# Crystals of space group P4/mmm that contain tin: density of states near the Fermi level and formation energy

We ran r2SCAN in VASP 6.6.1 on 13 crystals of space group P4/mmm that contain tin. What came out is the density of states near the Fermi level and formation energy you see in the table.

| crystal | DOS within 0.2 eV of the Fermi level (states/eV per atom) | formation energy (eV/atom) |
|---|---|---|
| BaSc2SnO6 | 0.60 | -2.546 |
| InSnTe2 | 0.39 | -0.314 |
| NiPdSn4 | 0.38 | -0.231 |
| Ba2NbSnO6 | 0.38 | -2.781 |
| In2Ag3Sn | 0.35 | 0.062 |
| TiTaSn2O6 | 0.33 | -2.285 |
| InAg6Sn | 0.30 | 0.006 |
| InCu6Sn | 0.28 | 0.043 |
| AgAu2Sn | 0.27 | -0.043 |
| HgSnSe2 | 0.23 | -0.277 |
| Ba2SnPbO6 | 0.19 | -2.208 |
| Ba2RuSnO6 | 0.19 | -2.246 |
| CdSnS2 | 0.15 | -0.539 |

For the formation energy, the two ends are In2Ag3Sn at 0.062 eV/atom and Ba2NbSnO6 at -2.781 eV/atom. The density of states near the Fermi level doesn't tell you much about the formation energy here. They aren't related in any clear way. Split the table. The 5 crystals that contain oxygen have a mean formation energy of -2.413 eV/atom. The others have -0.162 eV/atom.